We calculate formation energy and phonon-limited resistivity at 300 K for 9 crystals of space group P-3m1 with r2SCAN, running the unnamed code, and list the results below. The column of mean atomic mass comes from the chemical formula alone.

```
crystal,mean atomic mass (u),formation energy (eV/atom),resistivity from phonons at 300 K (μΩ cm)
HfTi2N3,52.7,-1.903,23.9
Ti3C2,33.5,-0.903,42.5
TiTa2C3,74.3,-0.883,18.8
Al3NiRu2,57.0,-0.780,3.6
TaNbC2,74.5,-0.361,30.9
Ru3Si2,71.9,-0.350,28.0
TiAl,37.4,-0.162,41.2
Al2Cu,39.2,-0.098,4.9
TiAg,77.9,0.059,110.8
```

The phonon-limited resistivity at 300 K and the formation energy vary here without any clear connection.